**Crystals that contain caesium: minimum direct gaps**

Here are 9 crystals that contain caesium. We calculated their minimum direct gaps with r2SCAN+D3(BJ), using GPAW. We didn't relax the structures in this step. They'd been relaxed with r2SCAN before. Don't count the mean atomic mass as a result. It comes from the formula alone.

\begin{tabular}{lrrr}
\hline
crystal & structure & minimum direct gap (eV) & mean atomic mass (u) \\
\hline
Cs2IBr & P4/mmm & 4.54 & 118.16 \\
CsCdAs3O6 & R3 & 3.21 & 51.46 \\
CsGaCl3 & Fm-3m & 2.66 & 61.80 \\
CsPbIBr2 & P4/mmm & 1.73 & 125.36 \\
CsCdIBr2 & P4/mmm & 1.24 & 106.41 \\
CsCdHCO3 & P-6m2 & 1.21 & 43.76 \\
Cs3AuGe4 & Pmmn & 1.20 & 110.78 \\
CsNa2Bi & Heusler & 0.67 & 96.97 \\
CsSnIBr2 & P4/mmm & 0.45 & 107.67 \\
\hline
\end{tabular}

Which crystal has the largest minimum direct gap? That's Cs2IBr, at 4.54 eV. The smallest belongs to CsSnIBr2, at 0.45 eV. Sort by the minimum direct gap and look at the mean atomic mass. It jumps around. No clear relation. The minimum direct gap of CsCdHCO3 is 1.21 eV. For Cs3AuGe4 it's 1.20 eV. Almost the same. But the mean atomic mass is 43.76 u for one and 110.78 u for the other.